The table lists 16 crystals of space group P-43m with their elastic constant C11, linear thermal expansion coefficient at 300 K, elastic constant C44 and estimated Vickers hardness, calculated with PET-OMAD-S in UPET.

\begin{tabular}{lrrrr}
\hline
crystal & C11 (GPa) & linear thermal expansion at 300 K (×10⁻⁶/K) & C44 (GPa) & estimated Vickers hardness (GPa) \\
\hline
Al4Sb3As & 82.45 & 4.11 & 39.40 & 4.60 \\
Ga3InP4 & 109.24 & 4.91 & 51.04 & 5.87 \\
Al4As3P & 103.71 & 3.60 & 49.08 & 5.62 \\
Al3InAs4 & 90.80 & 4.28 & 42.46 & 4.82 \\
SiSn7 & 60.18 & 5.24 & 22.06 & 2.67 \\
Al3GaP4 & 120.55 & 3.29 & 56.33 & 6.52 \\
GaIn3As4 & 79.20 & 5.09 & 35.79 & 4.07 \\
Al4AsP3 & 114.43 & 2.96 & 53.06 & 6.12 \\
Si3C5 & 461.72 & 3.07 & 279.74 & 34.75 \\
GaB3P4 & 234.18 & 3.79 & 112.39 & 14.47 \\
Al3InSb4 & 72.52 & 8.37 & 34.20 & 3.99 \\
SiGe7 & 106.44 & 5.41 & 50.69 & 6.16 \\
GaAl3As4 & 98.68 & 4.49 & 48.21 & 5.55 \\
SiSn3C4 & 227.10 & 3.67 & 114.32 & 13.29 \\
Ga3InSb4 & 69.70 & 6.22 & 33.25 & 3.75 \\
Al4P3N & 149.01 & 2.82 & 66.91 & 7.86 \\
\hline
\end{tabular}

Of all entries, the linear thermal expansion coefficient at 300 K is largest for Al3InSb4, at 8.37 ×10⁻⁶/K, and smallest for Al4P3N, at 2.82 ×10⁻⁶/K. A larger linear thermal expansion coefficient at 300 K tends to go with a lower elastic constant C44, though not in every case. An exception is SiGe7: its linear thermal expansion coefficient at 300 K is larger than that of Al4Sb3As (5.41 ×10⁻⁶/K against 4.11 ×10⁻⁶/K), yet its elastic constant C44 is higher (50.69 GPa against 39.40 GPa). Mean linear thermal expansion coefficient at 300 K: 6.23 ×10⁻⁶/K for the 3 crystals that contain antimony, 4.05 ×10⁻⁶/K for all others.